Crystals that contain antimony: calculated formation energy and volume per atom

This table collects calculated formation energy and volume per atom for 19 crystals that contain antimony, obtained with PBE+D4 in CP2K. The column for mean atomic mass is derived from the formula alone.

```
crystal        structure  formation energy (eV/atom)  volume per atom (Å³)  mean atomic mass (u)
Sb2Se2O           P4/nmm                       -0.51                22.129                    83
BiSb3Se2S4            Cm                       -0.36                25.046                    86
Cu2BiSbTe4        P2_1/m                       -0.09                29.277                   121
AlGaSbN              R3m                       -0.13                18.045                    58
Al3Ga4Sb3N4           Cm                       -0.33                16.602                    56
LaSbBr2N2           Pmm2                       -0.63                24.574                    75
Al3BSb2As2          Amm2                        0.02                23.242                    61
Sb2S2O            P4/nmm                       -0.63                20.100                    65
GaSb7As8              Pm                        0.00                24.591                    95
Cu2BiSbS4         P2_1/m                       -0.35                21.145                    73
BiSbTe3              R3m                       -0.17                32.961                   143
Al3GaSb3P           Amm2                       -0.17                26.622                    68
LaSbI2N2            Pmm2                       -0.52                27.517                    90
BiSbS3               R3m                       -0.38                24.510                    85
BiSb3Te2Se2S2         Cm                       -0.25                28.271                   105
Ga5In2Sb5N2           Cm                       -0.02                22.071                    87
In2SbAs               P1                       -0.11                31.950                   107
Ga5In2Sb5P2           Cm                       -0.11                27.699                    89
Ga2SbAs            P-4m2                       -0.17                25.862                    84
```

As a tendency, the mean atomic mass grows with the volume per atom across these crystals. Al3GaSb3P has a larger volume per atom than Ga5In2Sb5N2 (26.622 Å³ against 22.071 Å³), yet its mean atomic mass is lower: 68 u against 87 u. The largest volume per atom in the table belongs to BiSbTe3 (32.961 Å³), the smallest to Al3Ga4Sb3N4 (16.602 Å³).